For 8 point defects in crystals that contain germanium, the table gives the distance to the site's neighbours, change in volume per atom and maximum atomic spin moment as calculated with PBEsol in the unnamed code.

| crystal | crystal structure | defect | mean distance to neighbours (Å) | change in volume (%) | max. spin moment of an atom (μB) |
|---|---|---|---|---|---|
| GeBi2O5 | Cmc2_1 | Sb-doped, cell of 32 atoms | 1.9927 | 3.0 | 0.2 |
| Ga4GeO8 | C2/m | P-doped, cell of 39 atoms | 2.2892 | 2.1 | 0.4 |
| GeTe2O6 | P2_1/c | 4.17% F | 2.2181 | 2.1 | 0.1 |
| MgGeN2 | R-3m | C-doped, cell of 28 atoms | 2.1463 | 1.3 | 0.3 |
| Ge3N4 | P6_3/m | C-doped, cell of 42 atoms | 1.8928 | 0.8 | 0.4 |
| GeNi2O4 | spinel | H-doped, cell of 28 atoms | 1.6402 | −0.2 | 1.6 |
| Ti5Ge3 | P6_3/mcm | Mn-doped, cell of 32 atoms | 2.9943 | −0.6 | 3.0 |
| Ge2Sn | P3m1 | Mn-doped, cell of 24 atoms | 2.4134 | −2.5 | 3.2 |

Mn-doped Ge2Sn shows the largest maximum atomic spin moment in the table, at 3.2 μB, while GeTe2O6 with 4.17% F has the smallest, at 0.1 μB. Crystals with a larger change in volume per atom mostly have a smaller maximum atomic spin moment. The tendency does not hold for P-doped Ga4GeO8 and C-doped MgGeN2. With 2.1 % against 1.3 %, P-doped Ga4GeO8 has the larger change in volume per atom, yet its maximum atomic spin moment (0.4 μB) is larger than that of C-doped MgGeN2 (0.3 μB). On average, the maximum atomic spin moment comes to 0.6 μB for the 4 crystals that contain oxygen and to 1.7 μB for the rest.